Data set of crystals of space group P4/mmm with shear modulus and elastic constant C33

In this table, 9 crystals of space group P4/mmm appear with their shear modulus and elastic constant C33. None of the numbers were measured. All were calculated with PBE in VASP.

\begin{tabular}{lrr}
\hline
crystal & shear modulus (GPa) & C33 (GPa) \\
\hline
CsHgIBr2 & 7.7 & 38 \\
CsAgF2 & 10.6 & 60 \\
NaLaSbI & 18.4 & 61 \\
YCd4BiO4 & 21.1 & 88 \\
Zn2TeSe & 28.1 & 99 \\
TiPbTeO2 & 38.6 & 126 \\
FeAg & 44.0 & 156 \\
Ba2GaSbO6 & 88.6 & 181 \\
TaCoRu2 & 124.1 & 366 \\
\hline
\end{tabular}

Of all entries, TaCoRu2 has the highest shear modulus (124.1 GPa) and CsHgIBr2 the lowest (7.7 GPa). Ordering the table by shear modulus reproduces the order by elastic constant C33 exactly.